The table lists the maximum zone-centre phonon frequency without LO shift and lattice parameter a of 11 crystals of the NiAs type, which we calculate with PET-MAD-S 1.6 in UPET 0.3.1.

```
crystal	max. phonon at Γ, no LO shift (cm⁻¹)	a (Å)
NbN	662.57	2.976
HfN	631.40	3.136
ZrN	629.24	3.155
NiSb	256.64	3.934
PdS	242.49	3.613
CuBi	179.73	4.348
PtSb	168.75	4.175
PdSe	167.39	3.842
AuSn	160.17	4.351
GaSn	158.52	4.367
PdTe	156.63	4.191
```

The largest lattice parameter a belongs to GaSn, with 4.367 Å. At the other end, the lattice parameter a of NbN is smallest, with 2.976 Å. Crystals with a larger lattice parameter a tend to have a lower maximum zone-centre phonon frequency without LO shift, although the trend is not strict. Compared with PdSe, CuBi has a larger lattice parameter a (4.348 Å against 3.842 Å) but a higher maximum zone-centre phonon frequency without LO shift (179.73 cm⁻¹ against 167.39 cm⁻¹), contrary to the trend.